For this exercise, 8 crystals of space group I4_1/amd were calculated with MACE-MPA-0 in MACE, and the table gives their density, mean nearest-neighbour distance and formation energy. Keep in mind that the mean atomic mass needs no calculation of this kind, since the formula alone fixes it.

| crystal | mean atomic mass (u) | density (g/cm³) | mean nearest-neighbour distance (Å) | formation energy (eV/atom) |
|---|---|---|---|---|
| CaO2 | 24.03 | 2.40 | 2.02 | -1.5379 |
| ScNO4 | 20.49 | 3.41 | 1.52 | -1.4445 |
| ScPO4 | 23.32 | 3.54 | 1.66 | -3.0702 |
| LiSbS2 | 48.21 | 3.92 | 2.72 | -0.6717 |
| ScAsO4 | 30.65 | 4.20 | 1.80 | -2.3962 |
| ScInN2 | 46.95 | 6.37 | 2.25 | -0.8155 |
| NbB2 | 38.18 | 6.76 | 2.00 | -0.7248 |
| TaBiO4 | 75.65 | 7.81 | 1.96 | -2.2650 |

The formation energy ranges from -3.0702 eV/atom for ScPO4 up to -0.6717 eV/atom for LiSbS2. If we order the crystals by formation energy, the mean nearest-neighbour distance mostly increases along the list as well. Check ScNO4 and ScAsO4 for yourself. ScNO4 has the higher formation energy (-1.4445 eV/atom, against -2.3962 eV/atom for ScAsO4), yet its mean nearest-neighbour distance (1.52 Å) is smaller than that of ScAsO4 (1.80 Å). Consider ScNO4 -1.4445 eV/atom, ScPO4 -3.0702 eV/atom, ScAsO4 -2.3962 eV/atom. A single element moves down its group, yet the formation energy shows no steady trend. Averaged over the 5 crystals that contain oxygen, the formation energy is -2.1428 eV/atom, against -0.7373 eV/atom for the remaining crystals.